# The maximum gap near the Fermi level and maximum atomic spin moment of point defects in crystals that contain zinc

The table below lists the maximum gap near the Fermi level and maximum atomic spin moment of 15 point defects in crystals that contain zinc, all of which were calculated with r2SCAN in VASP 6.6.1.

```
crystal   crystal structure                               defect  max. gap near the Fermi level (eV)  max. spin moment of an atom (μB)
ZnCr2Se4             spinel         Cr vacancy, cell of 27 atoms                                0.23                             3.125
ZnCu2O4              I4_1/a  Zn-on-Cu antisite, cell of 28 atoms                                0.32                             0.175
Mg2Zn5O7                R3m           Cu-doped, cell of 42 atoms                                0.41                             0.668
MgZnCdO3                 Cm                               25% Ag                                0.62                             0.334
ZnTe            zinc blende           Re-doped, cell of 32 atoms                                0.63                             0.686
Mg2Zn3O5               Imm2           Cu-doped, cell of 30 atoms                                0.66                             0.660
Zn3TeSeS               Imm2           In-doped, cell of 30 atoms                                0.86                             0.237
ZnAg2I4              Pmn2_1           Bi-doped, cell of 28 atoms                                1.00                             0.388
ZnGeN2               Pna2_1           Au-doped, cell of 32 atoms                                1.02                             0.357
ZnGeO3                  R-3           Cu-doped, cell of 40 atoms                                1.65                             0.672
Zn4SeS3               P-43m           Ga-doped, cell of 32 atoms                                1.70                             0.261
Mg2ZnO3               P-3m1                              16.7% N                                1.81                             0.470
ZnS             zinc blende           Co-doped, cell of 54 atoms                                1.86                             2.437
ZnSiN2                I-42d           Cu-doped, cell of 40 atoms                                2.67                             0.537
ZrZnF6                Fm-3m                              16.7% O                                5.31                             0.756
```

The maximum atomic spin moment ranges from 0.175 μB for the Zn-on-Cu antisite in ZnCu2O4 up to 3.125 μB for the Cr vacancy in ZnCr2Se4. We see no clear relation between the maximum atomic spin moment and the maximum gap near the Fermi level in this table.